I ran revPBE calculations in Quantum ESPRESSO for 6 crystals that contain antimony, and the table gives the resulting mean nearest-neighbour distance and density. The mean atomic mass requires no calculation beyond the formula itself.

| crystal | structure | mean nearest-neighbour distance (Å) | density (g/cm³) | mean atomic mass (u) |
|---|---|---|---|---|
| MnNiSb | half-Heusler | 2.5869 | 7.333 | 78.5 |
| Nb3Sb | Pm-3n | 2.7341 | 8.876 | 100.1 |
| In3SbAsP | P3m1 | 2.6797 | 5.044 | 95.4 |
| B3SbAsP | P3m1 | 2.0561 | 4.866 | 43.3 |
| Ga3SbAsP | P3m1 | 2.4841 | 4.784 | 72.8 |
| Al3SbAsP | P3m1 | 2.4787 | 3.418 | 51.4 |

- At the upper end of the mean nearest-neighbour distance values is Nb3Sb with 2.7341 Å. At the lower end is B3SbAsP with 2.0561 Å.
- The mean atomic mass and the mean nearest-neighbour distance rank the crystals identically.
- The mean nearest-neighbour distance rises at every step of the series B3SbAsP 2.0561 Å, Al3SbAsP 2.4787 Å, Ga3SbAsP 2.4841 Å, In3SbAsP 2.6797 Å, in which one element descends its group.